Table of net spin moment per atom, density of states near the Fermi level and work function for films that contain aluminium

We ran PBEsol calculations in VASP on 9 films that contain aluminium, and the table shows the resulting net spin moment per atom, density of states near the Fermi level and work function.

| crystal | crystal structure | film | net moment per atom (μB) | DOS within 0.2 eV of the Fermi level (states/eV per atom) | work function (eV) |
|---|---|---|---|---|---|
| AlCo2Rh(110) | Pmmm | 4.2 Å | 0.90 | 1.03 | 4.908 |
| AlCo3(001) | – | 8 Å, Al at the surface | 1.00 | 1.18 | 4.732 |
| AlCo(001) | – | 12 Å, Al at the surface | 0.19 | 0.87 | 4.446 |
| AlGaNi6(111) | – | 8 Å, Al at the surface | 0.19 | 1.03 | 4.934 |
| AlCoCu(110) | I4mm | 4.0 Å | 0.36 | 0.93 | 4.540 |
| HfMnAl2Ge2(100) | – | 8 Å, Hf at the surface | 0.38 | 0.51 | 3.558 |
| Mn5Al3Co10Si2(110) | – | 10 Å, Si at the surface | 1.12 | 0.68 | 4.795 |
| Al2Ni9Ge(0001) | P-3m1 | 6.1 Å | 0.12 | 1.12 | 4.957 |
| Al3Co(11-20) | R-3m | 5.6 Å | 0.19 | 0.70 | 4.292 |

Looking at the work function, the values span from 3.558 eV for HfMnAl2Ge2(100) to 4.957 eV for Al2Ni9Ge(0001). There is a general tendency for the work function to be larger in crystals whose density of states near the Fermi level is higher, with some exceptions. AlCo3(001) and AlGaNi6(111) break the pattern: AlCo3(001) has the higher density of states near the Fermi level of the two (1.18 states/eV per atom versus 1.03 states/eV per atom), and still its work function (4.732 eV) is smaller than that of AlGaNi6(111) (4.934 eV).